Here the calculated volume per atom and formation energy are shown for 12 crystals that contain carbon. The values come from PBEsol calculations carried out in VASP.

```
crystal             volume per atom (Å³)  formation energy (eV/atom)
TiMo3C4 (C2/m)                    10.065                     −0.2417
CO2 (fluorite)                     7.222                      2.1053
V4SiC3 (P6_3/mmc)                  9.914                     −0.5923
LaAl3C3 (P6_3/mmc)                13.304                     −0.1761
ZrTa5CN5 (P3m1)                   10.753                     −1.2280
Ga4In3TlC6 (Pm)                   15.175                      0.9014
Si3C3N8 (Pm)                       8.182                     −0.2648
Nb6WAs5C2 (P3m1)                  15.147                     −0.4297
ZrTa4W3C8 (R3m)                   10.890                     −0.3772
Ta6AlSiC4 (P-6m2)                 12.869                     −0.6178
Hf5TaC4 (P-3m1)                   14.498                     −0.7374
W2Si3C5 (R3m)                     11.247                      0.1162
```

Knowing the volume per atom of a crystal in this set says little about its formation energy. The formation energy ranges from −1.2280 eV/atom for ZrTa5CN5 to 2.1053 eV/atom for CO2.